# Distance to the site's neighbours, substitution energy and change in volume per atom for a set of nitrogen-doped crystals

This section reports the distance to the site's neighbours, substitution energy and change in volume per atom of 11 nitrogen-doped crystals. The values were computed at the SevenNet-l3i5 level using SevenNet 0.13.0.

```
crystal    crystal structure                                                            defect  mean distance to neighbours (Å)  substitution energy (eV)  change in volume (%)
TiH2                fluorite                                         N-doped, cell of 24 atoms                             1.92                    -0.721                 2.780
Hf2S                P6_3/mmc                                         N-doped, cell of 24 atoms                             2.43                     1.309                -1.597
IrO2                P4_2/mnm                                         N-doped, cell of 24 atoms                             1.96                     2.550                -0.205
PtS                 P4_2/mmc  N-doped, −1% biaxial strain in the (001) plane, cell of 32 atoms                             2.11                     3.256                -0.760
Zn4SO3                 P-43m                                         N-doped, cell of 32 atoms                             1.96                     3.940                -0.059
CdO                rock salt                                         N-doped, cell of 32 atoms                             2.38                     4.006                 0.213
MgZn3O4                 P3m1                                         N-doped, cell of 32 atoms                             1.99                     4.553                 0.230
KLaTi2O6              P4/mmm                                         N-doped, cell of 40 atoms                             1.87                     4.812                 0.617
SrTiO3      cubic perovskite                                         N-doped, cell of 40 atoms                             1.93                     4.859                 0.366
BaSrTi2O6               P4mm                                         N-doped, cell of 30 atoms                             1.94                     4.937                 0.109
SiO2                  P3_121                                         N-doped, cell of 27 atoms                             1.74                     5.429                 0.576
```

Where the distance to the site's neighbours is larger, the change in volume per atom is mostly smaller. N-doped CdO and N-doped IrO2 run against this tendency. N-doped CdO has the larger distance to the site's neighbours (2.38 Å against 1.96 Å), yet its change in volume per atom is larger (0.213 % against -0.205 %). N-doped TiH2 and N-doped SiO2 likewise do not follow the tendency. With 1.92 Å, N-doped TiH2 has a larger distance to the site's neighbours than N-doped SiO2, which reaches 1.74 Å. The change in volume per atom of N-doped TiH2 is nonetheless larger, at 2.780 % against 0.576 %.